## Table of Young's modulus, formation energy and longitudinal speed of sound for crystals of space group P1 that contain nitrogen

The table lists Young's modulus, formation energy and longitudinal speed of sound for 14 crystals of space group P1 that contain nitrogen, calculated with PET-MAD-S 1.6 in UPET.

| crystal | Young's modulus (GPa) | formation energy (eV/atom) | longitudinal speed of sound (km/s) |
|---|---|---|---|
| Y2Sc4AlGaN8 | 291.52 | -1.719 | 8.13 |
| Mg3ZnSi4N8 | 279.08 | -1.295 | 9.57 |
| Mg4Si3GeN8 | 261.35 | -1.232 | 9.41 |
| Al3GaPN3 | 222.89 | -0.997 | 8.66 |
| Al7GaP4N4 | 191.38 | -0.853 | 8.66 |
| TaNbPN | 332.41 | -0.846 | 6.39 |
| Al5Ga3P4N4 | 184.38 | -0.700 | 7.82 |
| Al3Ga5P4N4 | 181.47 | -0.585 | 7.21 |
| ScGa4In3N8 | 188.76 | -0.561 | 6.47 |
| Al4B2P5N | 183.99 | -0.558 | 8.87 |
| Al2Ga3InAs2N4 | 181.31 | -0.554 | 6.44 |
| Ga3In2AsN4 | 175.86 | -0.287 | 5.94 |
| AlIn5SbAs3N2 | 81.24 | -0.194 | 4.40 |
| CuAsN2 | 126.10 | 0.561 | 5.53 |

Crystals with a higher Young's modulus tend to have a lower formation energy. An exception is TaNbPN: its Young's modulus is higher than that of Mg4Si3GeN8 (332.41 GPa against 261.35 GPa), but its formation energy is higher (-0.846 eV/atom against -1.232 eV/atom).

For the 4 entries that contain arsenic, the mean formation energy is -0.118 eV/atom, compared with -0.935 eV/atom for all other entries. Of all entries, CuAsN2 has the highest formation energy, 0.561 eV/atom, and Y2Sc4AlGaN8 the lowest formation energy, -1.719 eV/atom.